Table of calculated density and volume per atom for elemental crystals

Calculations with the unnamed plane-wave code at the LDA level yielded the density and volume per atom reported below for 7 elemental crystals. The volumes obtained with LDA usually fall slightly below measured values, and the densities are correspondingly slightly too high.

<table>
<tr><th>crystal</th><th>density (g/cm³)</th><th>volume per atom (Å³)</th></tr>
<tr><td>Gd (fcc)</td><td>9.1</td><td>28.7</td></tr>
<tr><td>Hg (Pm-3m)</td><td>13.7</td><td>24.2</td></tr>
<tr><td>Si (Ia-3)</td><td>2.6</td><td>17.7</td></tr>
<tr><td>Ir (Pm-3m)</td><td>19.8</td><td>16.1</td></tr>
<tr><td>Os (bcc)</td><td>22.3</td><td>14.2</td></tr>
<tr><td>Ir (fcc)</td><td>23.1</td><td>13.8</td></tr>
<tr><td>Os (fcc)</td><td>23.0</td><td>13.7</td></tr>
</table>

Of all entries, Gd shows the largest volume per atom, 28.7 Å³, and Os (fcc) the smallest, 13.7 Å³. In general, a larger volume per atom goes along with a lower density in this set. Not all pairs follow the trend. For Gd, the volume per atom is larger than for Si (28.7 Å³ against 17.7 Å³), while the density of Gd (9.1 g/cm³) is higher than that of Si (2.6 g/cm³). The mean atomic mass accounts for the order of the densities. With 157.25 u against 28.09 u, the atoms of Gd are heavier than those of Si, which makes Gd the denser crystal despite its larger volume per atom.